MACE 0.3.16 was used to compute the minimum optical phonon frequency and mean nearest-neighbour distance of 10 crystals of space group P-3m1 with MACE-MPA-0. The table collects the results.

```
crystal     min. optical phonon at Γ (cm⁻¹)  mean nearest-neighbour distance (Å)
Li2GaRhO4                           -167.37                                 1.86
LuScIn2O6                           -108.41                                 2.14
YScIn2O6                            -108.36                                 2.15
MgHfCu2O4                            -31.61                                 1.88
K3IBr2                                41.48                                 3.41
ScAlCu2O4                             58.93                                 1.91
Ba3Zr2TiO9                            67.15                                 2.23
Zr4Nb2CN5                             82.54                                 2.26
Gd2O3                                 90.90                                 2.32
ZrTa2Si3                             101.87                                 2.58
```

ZrTa2Si3 has the highest minimum optical phonon frequency in the table, at 101.87 cm⁻¹. Li2GaRhO4 has the lowest, at -167.37 cm⁻¹. The minimum optical phonon frequency and the mean nearest-neighbour distance tend to rise together. Where the minimum optical phonon frequency is higher, the mean nearest-neighbour distance is usually larger too. The tendency does not hold for Zr4Nb2CN5 and K3IBr2. With 82.54 cm⁻¹ against 41.48 cm⁻¹, Zr4Nb2CN5 has the higher minimum optical phonon frequency, but with 2.26 Å against 3.41 Å, its mean nearest-neighbour distance is smaller.

Look for negative numbers among the phonon frequencies. Each one stands for an imaginary frequency. Its presence means this form of the crystal is not stable.